Films with (001) faces: minimum direct gap and ionisation energy

I calculated the minimum direct gap and ionisation energy of 7 films with (001) faces with optB86b-vdW, using VASP 6.6.1, and the values are collected in the table below. The atomic positions and cells were taken from a prior r2SCAN relaxation.

\begin{tabular}{lrrrr}
\hline
crystal & crystal structure & film & minimum direct gap (eV) & ionisation energy (eV) \\
\hline
PbF2(001) & P4\_12\_12 & 12.1 Å & 4.40 & 6.63 \\
BiVO4(001) & I4\_1/a & 5.8 Å & 2.72 & 7.42 \\
TaInO4(001) & P2/c & 10.3 Å & 2.75 & 6.90 \\
SrWO4(001) & I4\_1/a & 11.8 Å & 4.27 & 7.34 \\
BaO2(001) & I4/mmm & 6.8 Å & 2.63 & 4.57 \\
Ta2O5(001) & C2/c & 8.0 Å & 3.05 & 8.48 \\
TiO2(001) & Pnma & 18.0 Å & 2.72 & 6.76 \\
\hline
\end{tabular}

I get the highest ionisation energy for Ta2O5(001) (8.48 eV) and the lowest ionisation energy for BaO2(001) (4.57 eV). Minimum direct gap and ionisation energy don't seem to be connected here in any obvious way.